Crystals that contain mercury: mean nearest-neighbour distance and Poisson's ratio

The table lists the mean nearest-neighbour distance and Poisson's ratio of 8 crystals that contain mercury, as calculated with r2SCAN in the unnamed plane-wave code.

\begin{tabular}{lrrr}
\hline
crystal & structure & mean nearest-neighbour distance (Å) & Poisson's ratio \\
\hline
CaMg2Hg3O6 & C2/m & 2.029 & 0.376 \\
CaHgO2 & R-3m & 2.065 & 0.398 \\
HgS & wurtzite & 2.565 & 0.384 \\
Hg4Se3S & Cm & 2.625 & 0.380 \\
NaHgP & P6\_3mc & 2.641 & 0.312 \\
HgSe & zinc blende & 2.678 & 0.375 \\
HgCdTe2 & R3m & 2.841 & 0.345 \\
SrHg & CsCl type & 3.436 & 0.265 \\
\hline
\end{tabular}

Where the mean nearest-neighbour distance is larger, the Poisson's ratio is, as a rule, lower. An exception is formed by HgS and CaMg2Hg3O6: the mean nearest-neighbour distance of HgS (2.565 Å) is larger than that of CaMg2Hg3O6 (2.029 Å), yet its Poisson's ratio (0.384) is higher than that of CaMg2Hg3O6 (0.376). Among the crystals listed, CaHgO2 has the highest Poisson's ratio, at 0.398, and SrHg the lowest, at 0.265.